# Band gaps in crystals that contain silicon

Below are band gaps for 7 crystals that contain silicon. The values come from HSE06 calculations run in VASP 6.6.1. All crystals were relaxed with PBEsol first. The formula alone gives the mean atomic mass. It is not an output of the calculations.

```json
[
  {"crystal": "SiO2", "structure": "P6_322", "mean atomic mass (u)": 20, "band gap (eV)": 7.269},
  {"crystal": "TiSi2C3", "structure": "P6_3mc", "mean atomic mass (u)": 23, "band gap (eV)": 1.911},
  {"crystal": "Ca2TiSiO6", "structure": "P4/mmm", "mean atomic mass (u)": 25, "band gap (eV)": 3.298},
  {"crystal": "SiSnSe4", "structure": "C2", "mean atomic mass (u)": 77, "band gap (eV)": 1.878},
  {"crystal": "Si3GeO8", "structure": "R3m", "mean atomic mass (u)": 24, "band gap (eV)": 6.635},
  {"crystal": "Si3SnO8", "structure": "R3m", "mean atomic mass (u)": 28, "band gap (eV)": 5.028},
  {"crystal": "Si3Ge4", "structure": "R3m", "mean atomic mass (u)": 54, "band gap (eV)": 1.032}
]
```

Of all entries, SiO2 shows the largest band gap (7.269 eV) and Si3Ge4 the smallest (1.032 eV). As a rule, where the mean atomic mass is higher, the band gap is smaller.

The tendency does not always hold. For Si3SnO8, the mean atomic mass is higher than for TiSi2C3 (28 u against 23 u), and still its band gap is larger (5.028 eV against 1.911 eV). Mean band gap: 5.558 eV for the 4 crystals that contain oxygen, 1.607 eV for the others.